# Table of effective electron mass and density for crystals that contain nitrogen

The following data cover 18 crystals that contain nitrogen. Their effective electron mass and density were calculated with PBEsol, using the unnamed code. The column of mean atomic mass follows directly from each formula rather than from the calculations.

| crystal | mean atomic mass (u) | electron mass (mₑ) | density (g/cm³) |
|---|---|---|---|
| Lu4AlGaIn4N10 (Pm) | 69.80 | 0.16 | 9.6 |
| LaHfNO2 (I2_12_12_1) | 72.68 | 0.64 | 8.8 |
| Hf2GeN2O3 (Cmc2_1) | 63.20 | 1.26 | 8.0 |
| ZrHf2Ge3N8 (P1) | 55.58 | 1.30 | 7.4 |
| Y4AlGaIn4N10 (Pm) | 52.58 | 0.19 | 7.0 |
| GaInN2 (P-3m1) | 53.14 | 0.08 | 6.8 |
| YSc2In3N6 (I4mm) | 50.61 | 0.29 | 6.8 |
| La3Ti2N3O4 (I-4m2) | 51.54 | 0.43 | 6.6 |
| Y2ScInN4 (R3m) | 49.20 | 0.37 | 6.3 |
| La2SeNF (C2/m) | 77.96 | 0.85 | 6.0 |
| AlIn2BN4 (Cm) | 40.43 | 0.16 | 5.9 |
| Zr2SN2 (P6_3/mmc) | 48.50 | 0.42 | 5.7 |
| Y3ScIn4B4N12 (P3m1) | 40.93 | 0.60 | 5.5 |
| Sc4Al2GaInN8 (P2/m) | 33.15 | 0.26 | 5.2 |
| YAl4N5 (I4/mmm) | 26.69 | 0.17 | 4.5 |
| MgGeN2 (I-42d) | 31.24 | 0.23 | 4.4 |
| Sc3AlBN5 (Cm) | 24.27 | 0.54 | 3.9 |
| ScBN2 (Pmc2_1) | 20.95 | 0.91 | 3.7 |

The values of effective electron mass span the interval between GaInN2, with 0.08 mₑ, and ZrHf2Ge3N8, with 1.30 mₑ. There is no evident connection here between effective electron mass and mean atomic mass. The mean effective electron mass is 1.07 mₑ for the 3 crystals that contain hafnium and 0.38 mₑ for the remainder.